This table gives calculated values of the substitution energy, distance to the site's neighbours and maximum gap near the Fermi level for 15 germanium-doped crystals. The calculations used r2SCAN as implemented in the unnamed plane-wave code.

| crystal | crystal structure | defect | substitution energy (eV) | mean distance to neighbours (Å) | max. gap near the Fermi level (eV) |
|---|---|---|---|---|---|
| GaInN2 | Cm | Ge-doped, cell of 36 atoms | 1.491 | 1.9179 | 0.6 |
| BiVO4 | I4_1/a | Ge-doped, cell of 24 atoms | 1.847 | 2.4877 | 0.9 |
| BP | I-4m2 | Ge-doped, +1.5% biaxial strain in the (001) plane, cell of 32 atoms | 2.862 | 2.2313 | 1.0 |
| Cd2SnO4 | Pbam | Ge-doped, cell of 28 atoms | 0.386 | 1.9491 | 1.2 |
| Pb3O4 | Pbam | Ge-doped, cell of 28 atoms | 0.313 | 2.4585 | 1.2 |
| Ca2In2O5 | Ima2 | Ge-doped, cell of 36 atoms | 0.612 | 1.7937 | 1.5 |
| InGaZnO4 | R3m | Ge-doped, cell of 28 atoms | 2.130 | 1.8722 | 1.6 |
| InS | – | Ge-doped, sheet, cell of 36 atoms | 1.934 | 2.5123 | 1.6 |
| SrTiO3 | I4/mcm | Ge-doped, cell of 40 atoms | 4.802 | 1.9099 | 2.4 |
| ScGa2InO6 | R3 | Ge-doped, cell of 40 atoms | 7.260 | 1.9919 | 3.1 |
| MgO | rock salt | Ge-doped, cell of 54 atoms | 6.048 | 2.2341 | 3.3 |
| YGaO3 | Pnma | Ge-doped, cell of 40 atoms | 3.269 | 2.0188 | 4.0 |
| CsPH2O4 | P2_1/m | Ge-doped, cell of 32 atoms | 4.766 | 1.7484 | 5.0 |
| MgSiO3 | C2/c | Ge-doped, cell of 60 atoms | 3.621 | 1.7560 | 5.2 |
| ZrHfSi2O8 | I-4m2 | Ge-doped, cell of 48 atoms | 3.954 | 1.7308 | 5.3 |

On the whole, the maximum gap near the Fermi level and the substitution energy rise together: where the maximum gap near the Fermi level is larger, the substitution energy is mostly higher too. One counterexample is Ge-doped MgSiO3, whose maximum gap near the Fermi level of 5.2 eV is larger than that of Ge-doped ScGa2InO6 (3.1 eV), although its substitution energy, 3.621 eV, is lower than the 7.260 eV of Ge-doped ScGa2InO6. The maximum gap near the Fermi level ranges from 0.6 eV for Ge-doped GaInN2 to 5.3 eV for Ge-doped ZrHfSi2O8.

Defect energies here are for neutral defects, with atoms exchanged with the pure elements.